We calculated the densities of states near the Fermi level of 10 crystals of space group P3m1 with r2SCAN+D3(BJ) as implemented in GPAW 26.7.0, and the values are collected in the table. Unlike the other columns, the mean atomic mass was derived from the chemical formula rather than from the calculations.

```
crystal      DOS within 0.2 eV of the Fermi level (states/eV per atom)  mean atomic mass (u)
Ta2MoSe4S2                                                       0.513                 93.09
Ta2WSe4S2                                                        0.511                102.86
NbPt2Te3Se3                                                      0.444                122.53
TaPt2Te3Se3                                                      0.421                132.31
VPt2Te3Se3                                                       0.399                117.87
ReSnSeS3                                                         0.360                 80.01
TaSnS4                                                           0.325                 71.32
NbMo2Se3S3                                                       0.281                 68.66
InB3PN3                                                          0.270                 27.53
TaSn2SeS5                                                        0.238                 73.07
```

Of the crystals in the table, Ta2MoSe4S2 had the highest density of states near the Fermi level (0.513 states/eV per atom) and TaSn2SeS5 the lowest density of states near the Fermi level (0.238 states/eV per atom). Crystals with a higher density of states near the Fermi level generally had a higher mean atomic mass, although the trend was not strict. The trend was broken by Ta2MoSe4S2 and TaPt2Te3Se3: although the density of states near the Fermi level was higher for Ta2MoSe4S2 (0.513 states/eV per atom) than for TaPt2Te3Se3 (0.421 states/eV per atom), the mean atomic mass of Ta2MoSe4S2 was lower, at 93.09 u against 132.31 u. NbMo2Se3S3 and TaSn2SeS5 also ran counter to the tendency, in that NbMo2Se3S3 had a higher density of states near the Fermi level than TaSn2SeS5 (0.281 states/eV per atom and 0.238 states/eV per atom, respectively) but a mean atomic mass that was lower (68.66 u compared with 73.07 u). The mean density of states near the Fermi level was 0.308 states/eV per atom among the 3 crystals that contain tin and 0.406 states/eV per atom among those that did not. The series VPt2Te3Se3 0.399 states/eV per atom, NbPt2Te3Se3 0.444 states/eV per atom, TaPt2Te3Se3 0.421 states/eV per atom differed only in one element, taken from successive rows of the same group, yet the density of states near the Fermi level varied non-monotonically.